### Elastic constant C33, Young's modulus, elastic constant C12 and elastic constant C13 of crystals that contain oxygen

The table below lists elastic constant C33, Young's modulus, elastic constant C12 and elastic constant C13 for 14 crystals that contain oxygen. All values are calculated, using r2SCAN+D3(BJ)-ATM in the unnamed plane-wave code.

| crystal | structure | C33 (GPa) | Young's modulus (GPa) | C12 (GPa) | C13 (GPa) |
|---|---|---|---|---|---|
| KBa4Sb3O | I4/mcm | 51.84 | 46.88 | 12.36 | 18 |
| KBa4P3O | I4/mcm | 71.71 | 52.52 | 15.43 | 21 |
| ScInO3 | R3c | 245.83 | 202.10 | 160.60 | 124 |
| La2YAl3O9 | P-3m1 | 443.46 | 357.70 | 121.17 | 105 |
| KLaHf2O6 | P4/mmm | 376.92 | 252.19 | 73.87 | 104 |
| LaTaSiGeO8 | I-4m2 | 413.51 | 206.55 | 61.10 | 138 |
| Ba2AlSbO6 | P4/mmm | 221.21 | 274.66 | 105.06 | 103 |
| HfO2 | rutile | 491.79 | 281.76 | 203.69 | 156 |
| LaTaSi2O8 | I-4m2 | 473.16 | 197.49 | 52.95 | 133 |
| LiAuO | I4/mmm | 98.63 | 71.67 | 89.77 | 52 |
| ScAlO3 | R3c | 264.26 | 281.45 | 185.16 | 101 |
| Ba2ZrHfO6 | P4/mmm | 336.60 | 264.01 | 115.86 | 87 |
| LaTaGe2O8 | I-4m2 | 431.07 | 182.75 | 61.08 | 128 |
| VO2 | rutile | 470.43 | 316.45 | 237.64 | 148 |

If you sort by Young's modulus, the elastic constant C12 mostly rises along with it. A higher Young's modulus tends to mean a higher elastic constant C12. ScInO3 and Ba2AlSbO6 are a counterexample. With 274.66 GPa against 202.10 GPa, Ba2AlSbO6 has the higher Young's modulus. But its elastic constant C12 is lower: 105.06 GPa, against 160.60 GPa for ScInO3. La2YAl3O9 and HfO2 are another exception. La2YAl3O9 has the higher Young's modulus, 357.70 GPa against 281.76 GPa. Still, its elastic constant C12 is lower, 121.17 GPa against 203.69 GPa. Of all these crystals, La2YAl3O9 has the highest Young's modulus and KBa4Sb3O the lowest. The values are 357.70 GPa and 46.88 GPa. Group the crystals by whether they contain potassium. The 3 that do have a mean Young's modulus of 117.20 GPa. The others come to 239.69 GPa.